Quantum ESPRESSO calculations at the PBE level supplied the mean nearest-neighbour distance, density and band gap of the 9 crystals of space group Pmn2_1 that contain oxygen collected here. Mean atomic masses are fixed by the formula alone and are not outputs of the calculations.

| crystal | mean nearest-neighbour distance (Å) | mean atomic mass (u) | density (g/cm³) | band gap (eV) |
|---|---|---|---|---|
| AlHO2 | 1.37 | 15.00 | 3.43 | 5.7 |
| YHO2 | 1.48 | 30.48 | 4.30 | 4.8 |
| GaHO2 | 1.39 | 25.68 | 5.20 | 3.0 |
| NbVO5 | 1.77 | 31.98 | 3.92 | 1.8 |
| InHO2 | 1.44 | 36.96 | 5.90 | 1.8 |
| RuSO | 1.89 | 49.71 | 6.66 | 1.2 |
| TiNbO4 | 1.99 | 34.13 | 4.99 | 0.0 |
| VWO4 | 1.94 | 49.80 | 7.66 | 0.0 |
| TiVO4 | 1.87 | 27.13 | 3.94 | 0.0 |

Replacing one element, step by step, by the one below it in the same group lowers the band gap throughout: AlHO2 5.7 eV, GaHO2 3.0 eV, InHO2 1.8 eV. A larger band gap generally goes with a smaller mean nearest-neighbour distance here, although individual crystals may not follow it. YHO2 and GaHO2 do not fit the pattern. The band gap of YHO2, 4.8 eV, is larger than that of GaHO2, 3.0 eV, but its mean nearest-neighbour distance is larger: 1.48 Å versus 1.39 Å. The 4 crystals that contain hydrogen have a mean band gap of 3.8 eV, against 0.6 eV for the rest.